For 16 elemental crystals, the entropy at 298 K, density, Debye temperature and heat capacity at 300 K given here come from r2SCAN calculations run in VASP.

| crystal | structure | entropy at 298 K (J/(K·mol of atoms)) | density (g/cm³) | elastic Debye temperature (K) | isobaric heat capacity at 300 K (J/(K·mol of atoms)) |
|---|---|---|---|---|---|
| Mn | fcc | 29.1 | 8.77 | 605.45 | 24.39 |
| Si | Cmcm | 19.7 | 2.15 | 586.90 | 19.89 |
| Ru | hcp | 28.0 | 12.44 | 573.56 | 23.88 |
| Rh | fcc | 31.7 | 12.42 | 502.02 | 24.83 |
| Rh | P6_3/mmc | 32.4 | 12.39 | 469.75 | 24.96 |
| Ir | fcc | 35.7 | 22.33 | 442.17 | 24.92 |
| Ir | R-3m | 36.7 | 22.26 | 393.45 | 25.11 |
| Ge | diamond | 31.2 | 5.27 | 374.44 | 23.13 |
| Cu | fcc | 31.7 | 9.21 | 371.62 | 24.29 |
| Ge | P4_32_12 | 32.9 | 5.75 | 367.43 | 23.41 |
| Ir | hcp | 37.8 | 22.24 | 362.82 | 25.27 |
| Sc | hcp | 34.3 | 2.99 | 346.51 | 25.08 |
| Nb | Fd-3m | 34.0 | 8.25 | 307.16 | 24.41 |
| Sn | Cmcm | 44.1 | 5.17 | 194.93 | 24.19 |
| Te | P3_121 | 50.6 | 5.87 | 138.69 | 25.14 |
| Te | R-3 | 50.3 | 5.75 | 131.84 | 24.96 |

The Debye temperatures span 131.84 K (Te (R-3)) to 605.45 K (Mn). As a rule, though not strictly, the entropy at 298 K falls as the Debye temperature rises in this table. Rh (P6_3/mmc) and Ge (diamond) go against this tendency: Rh (P6_3/mmc) has the higher Debye temperature (469.75 K against 374.44 K), yet its entropy at 298 K is higher (32.4 J/(K·mol of atoms) against 31.2 J/(K·mol of atoms)). Another counterexample comes from Ir (fcc), whose Debye temperature (442.17 K) is higher than that of Cu (371.62 K). Its entropy at 298 K, however, is higher, at 35.7 J/(K·mol of atoms) versus 31.7 J/(K·mol of atoms) for Cu.